### Computed work function and surface energy for films that contain copper

The table lists the work function and surface energy of 17 films that contain copper, calculated with PBEsol in the unnamed code.

| crystal | crystal structure | film | work function (eV) | surface energy (J/m²) |
|---|---|---|---|---|
| InCuO2(11-20) | R3m | 5.1 Å | 4.7 | 0.83 |
| ScHfCu2(110) | P4/mmm | 11.3 Å | 3.8 | 1.66 |
| SrCu2Sb2(100) | P4/nmm | 6.8 Å | 4.1 | 0.70 |
| YCu2(100) | Imma | 6.4 Å | 3.7 | 1.51 |
| Ni2Cu5(100) | C2/m | 12.3 Å | 4.7 | 2.10 |
| CuSn4(110) | Ccce | 11.1 Å | 4.2 | 0.57 |
| CuP2(110) | P2_1/c | 10.6 Å | 4.7 | 0.84 |
| ScCuSi(10-10) | P-62m | 5.5 Å | 3.3 | 2.08 |
| Al5Ni2Cu3(010) | Cm | 8.0 Å | 4.8 | 1.73 |
| Al2CuAg(11-20) | P-6m2 | 7.1 Å | 4.3 | 1.02 |
| ZnCu(11-20) | R-3m | 5.3 Å | 4.4 | 1.46 |
| BaCu4As2(10-10) | R-3m | 3.6 Å | 3.8 | 1.06 |
| CoCu(11-20) | WC type | 7.4 Å | 4.5 | 2.36 |
| Al3Cu2(11-20) | P-3m1 | 8.2 Å | 4.5 | 1.13 |
| CuAsS(001) | Pnma | 10.7 Å | 4.9 | 1.07 |
| NiCu2(010) | Immm | 7.0 Å | 4.9 | 2.16 |
| ThCu2Si2(100) | P4/nmm | 8.2 Å | 4.1 | 1.65 |

With 2.36 J/m², CoCu(11-20) shows the highest surface energy. CuSn4(110) shows the lowest, with 0.57 J/m². Knowing the surface energy of a crystal in this table says little about its work function. For the 3 crystals that contain nickel, the surface energy averages 2.00 J/m², compared with 1.28 J/m² for the rest. Ni2Cu5(100) and ScCuSi(10-10) have nearly the same surface energy (2.10 J/m² and 2.08 J/m²) but clearly different work functions (4.7 eV and 3.3 eV).